Maximum atomic spin moment and gap between filled and empty levels for a set of point defects in crystals that contain cadmium

For 8 point defects in crystals that contain cadmium, the maximum atomic spin moment and gap between filled and empty levels below were calculated with PBE+D3 in GPAW. Structures: relaxed with PBE before the calculations reported here.

| crystal | crystal structure | defect | max. spin moment of an atom (μB) | gap between filled and empty levels (eV) |
|---|---|---|---|---|
| CdSnO3 | R-3 | Sn vacancy, cell of 29 atoms | 0.48 | 0.070 |
| CsCdF3 | R-3m | 25% Au, +3% biaxial strain in the (111) plane | 0.60 | 0.598 |
| MgCd2Te2S | I-4m2 | Te-on-Cd antisite, cell of 30 atoms | 0.48 | 0.024 |
| AlInCdO4 | Imma | Cd-on-In antisite, cell of 28 atoms | 0.10 | 0.000 |
| ZnCdTe2 | P-4m2 | 12.5% In, −2% biaxial strain in the (001) plane | 0.13 | 0.000 |
| CdZnS2 | P-4m2 | Bi-doped, −1.5% biaxial strain in the (001) plane, cell of 32 atoms | 0.17 | 0.000 |
| MgZnCdO3 | P3m1 | Zn vacancy, cell of 23 atoms | 0.24 | 0.046 |
| Cd3SiO5 | P4/nmm | Cd vacancy (5-fold site), cell of 35 atoms | 0.36 | 0.000 |

As a tendency, the gap between filled and empty levels is larger where the maximum atomic spin moment is larger. Compare the Te-on-Cd antisite in MgCd2Te2S and the Zn vacancy in MgZnCdO3: the Te-on-Cd antisite in MgCd2Te2S has the larger maximum atomic spin moment (0.48 μB, 0.24 μB), but the smaller gap between filled and empty levels (0.024 eV, 0.046 eV).